The following table gives calculated densities for 8 crystals of space group C2/m that contain sulfur. The calculations used r2SCAN and were carried out in VASP. The mean atomic mass follows from the formula, so it does not depend on the method used.

```
crystal	mean atomic mass (u)	density (g/cm³)
Hg4SeS3	122.2	9.29
TiW2SnS8	65.9	5.26
Sr6Si2SO	63.0	3.52
Na3YIn2S6	48.3	3.73
Ti4FeS8	38.8	3.79
Ca6Si2SO	34.5	2.34
MgS2	29.5	2.40
Mg6Si2SO	25.0	2.34
```

The mean density is 2.73 g/cm³ among the 3 crystals that contain oxygen and 4.89 g/cm³ among those that do not. In most rows, a higher density is paired with a higher mean atomic mass. Treat this as a tendency, not a rule.

Ti4FeS8 and Sr6Si2SO go against this tendency. The density of Ti4FeS8 (3.79 g/cm³) is higher than that of Sr6Si2SO (3.52 g/cm³), yet its mean atomic mass (38.8 u) is lower than the mean atomic mass of Sr6Si2SO (63.0 u). Sr6Si2SO has heavier atoms than Ti4FeS8, yet it is less dense. This follows from the volume per atom, 29.70 Å³ for Sr6Si2SO against 17.00 Å³ for Ti4FeS8, because density is mean atomic mass divided by volume per atom.